## Computed bulk modulus, maximum zone-centre phonon frequency without LO shift and Young's modulus for crystals of space group Pmm2

Here I report calculated bulk modulus, maximum zone-centre phonon frequency without LO shift and Young's modulus for 11 crystals of space group Pmm2. All values come from MACE-MPA-0 calculations carried out in MACE 0.3.16.

```
crystal      bulk modulus (GPa)  max. phonon at Γ, no LO shift (cm⁻¹)  Young's modulus (GPa)
GaTlSeO                      45                                   490                     25
InBSbAs                      56                                   404                     35
Ge7Pb                        60                                   259                     76
GaInAsP                      64                                   309                     76
Ti3NbO8                      98                                   799                     70
Cu12Sn3Sb                   104                                   190                     84
SrCaHf2O6                   138                                   788                    151
Ni3Pd3Sn2                   147                                   210                    115
MnFeCo2Ni4                  182                                   264                    240
Fe3Ni4Pd4Pt                 188                                   243                    218
HfTiNb2N4                   300                                   607                    421
```

In terms of Young's modulus, HfTiNb2N4 (421 GPa) and GaTlSeO (25 GPa) mark the two ends of the set. As a rule, though not without exceptions, the crystals with a higher bulk modulus are also those whose Young's modulus is higher. Compare Ti3NbO8 and Ge7Pb. The bulk modulus of Ti3NbO8 is higher (98 GPa against 60 GPa), but its Young's modulus is lower (70 GPa against 76 GPa), contrary to the tendency.